**Table of crystals that contain selenium with their volume per atom and band gap**

Here are 17 crystals that contain selenium with their volume per atom and band gap. The values come from PBEsol calculations run in the unnamed plane-wave code. The mean atomic mass isn't a calculated result. It follows directly from the formula.

```
crystal              volume per atom (Å³)  band gap (eV)  mean atomic mass (u)
Hg4TeSe3 (P3m1)                      30.2            0.0                   146
Hg6Se5S (R3)                         28.2            0.0                   136
SnPbSeS (P4/mmm)                     26.2            0.0                   109
InAgTeSe (P1)                        23.9            0.0                   107
CoSb6Se2 (P-62m)                     23.6            0.0                   105
Zn4CdTe4Se (Imm2)                    27.9            1.0                    96
Sr2Au2SeSF2 (P4mm)                   18.6            0.3                    90
TaVSe5 (P-1)                         21.1            0.0                    90
Ga3AuAs2Se2 (P-4m2)                  23.5            0.0                    89
GeSnSe4 (I-4)                        28.7            1.2                    85
Nb2SeS (Pmm2)                        16.3            0.0                    74
MgZnTeSe (R3m)                       27.3            0.4                    74
Sr6SeCN2 (P4/mmm)                    24.6            0.0                    64
CaCu2SiSeS3 (Cm)                     19.9            1.4                    46
CsSeO4 (I4_1/amd)                    19.9            0.0                    46
Be4SeS3 (P-43m)                      14.8            2.4                    26
Li8Se3SO16 (P1)                      12.7            4.2                    21
```

Crystals with a larger volume per atom mostly have a higher mean atomic mass as well, though not in every case. A case that breaks the pattern is GeSnSe4. Its volume per atom is larger than that of InAgTeSe (28.7 Å³ vs. 23.9 Å³), and still its mean atomic mass is lower, 85 u against 107 u for InAgTeSe. Compare Hg6Se5S (volume per atom 28.2 Å³, mean atomic mass 136 u) with GeSnSe4 (volume per atom 28.7 Å³, mean atomic mass 85 u): close in the first, clearly apart in the second. Split the table by whether the crystals contain tellurium: the 4 that do average 27.3 Å³ in volume per atom, the others 21.4 Å³.